The ionisation energy, electron affinity and band gap of films with (010) faces

For 10 films with (010) faces we compute the ionisation energy, electron affinity and band gap with r2SCAN+rVV10, using VASP, and collect the results in the table below. All structures enter these calculations after a prior relaxation with r2SCAN.

| crystal | crystal structure | film | ionisation energy (eV) | electron affinity (eV) | band gap (eV) |
|---|---|---|---|---|---|
| Si2GeSnC2(010) | Cm | 6.9 Å | 4.936 | 4.582 | 0.4 |
| ZrO2(010) | P2_1/c | 5.2 Å | 3.993 | 1.393 | 2.6 |
| ZnHg2Te3(010) | Imm2 | 20.6 Å | 5.168 | 4.525 | 0.6 |
| RuAs4(010) | P2_1/c | 10.2 Å | 4.978 | 4.770 | 0.2 |
| TlBS3(010) | P2_1/c | 17.6 Å | 4.937 | 2.826 | 2.1 |
| YScInN3(010) | Imm2 | 9.4 Å | 4.018 | 2.377 | 1.6 |
| GaIn2Sb3(010) | Imm2 | 13.5 Å | 4.651 | 4.150 | 0.5 |
| Si5Sn(010) | Imm2 | 17.8 Å, H-capped | 4.381 | 3.696 | 0.7 |
| MgCd2C3N6(010) | C2/m | 15.5 Å | 5.075 | 2.507 | 2.6 |
| ZrGeO4(010) | P2_1/c | 7.0 Å | 7.760 | 4.417 | 3.3 |

Crystals with a larger electron affinity mostly have a smaller band gap. Compare ZrGeO4(010) with YScInN3(010). The electron affinity of ZrGeO4(010) is larger (4.417 eV against 2.377 eV), while its band gap is larger (3.3 eV against 1.6 eV). Among these crystals, ZrGeO4(010) has the largest band gap, 3.3 eV, and RuAs4(010) the smallest, 0.2 eV.